Effective hole mass, band gap, formation energy and effective electron mass across a set of crystals that contain tin

The table lists 12 crystals that contain tin together with their effective hole mass, band gap, formation energy and effective electron mass, as calculated with rev-vdW-DF2 in VASP 6.6.1.

```
crystal     structure  hole mass (mₑ)  band gap (eV)  formation energy (eV/atom)  electron mass (mₑ)
Ge3SnCl8        P-6m2            2.30            2.0                     −0.8336               1.421
Cd3SnBr8        P-6m2            1.55            1.4                     −0.9348               0.360
SnPbCl4          P2/m            1.15            2.2                     −1.1918               0.531
CdSnO2           Aem2            1.15            1.0                     −1.1899               1.406
SnO              Cmce            0.88            1.3                     −1.3333               0.297
ZrSnS4          P-3m1            0.75            0.8                     −1.1131               0.483
Sn2Se3S        P2_1/m            0.73            0.5                     −0.3760               0.293
HfPt2SnS8        P2/m            0.71            0.7                     −0.7632               0.458
ZrHfSn2S8          Pm            0.62            0.8                     −1.0888               0.748
Zn4SnTeSe4        R3m            0.56            0.5                     −0.3868               0.122
PbSnS2            R3m            0.36            0.7                     −0.3907               0.391
SnBi4Te7        P-3m1            0.08            0.3                     −0.2438               0.108
```

The effective electron mass ranges from 0.108 mₑ for SnBi4Te7 up to 1.421 mₑ for Ge3SnCl8. Where the effective electron mass is larger, the band gap is usually larger too. A case that breaks the pattern is ZrHfSn2S8 next to Cd3SnBr8. Its effective electron mass is larger, 0.748 mₑ compared with 0.360 mₑ, and still its band gap is smaller, 0.8 eV compared with 1.4 eV. The same happens with HfPt2SnS8 and SnO. At 0.458 mₑ, HfPt2SnS8 has the larger effective electron mass (0.297 mₑ for SnO), and still its band gap of 0.7 eV is smaller than the 1.3 eV found for SnO. With an effective electron mass of 0.297 mₑ for SnO and 0.293 mₑ for Sn2Se3S, the two are close, yet the band gap is 1.3 eV for SnO and 0.5 eV for Sn2Se3S.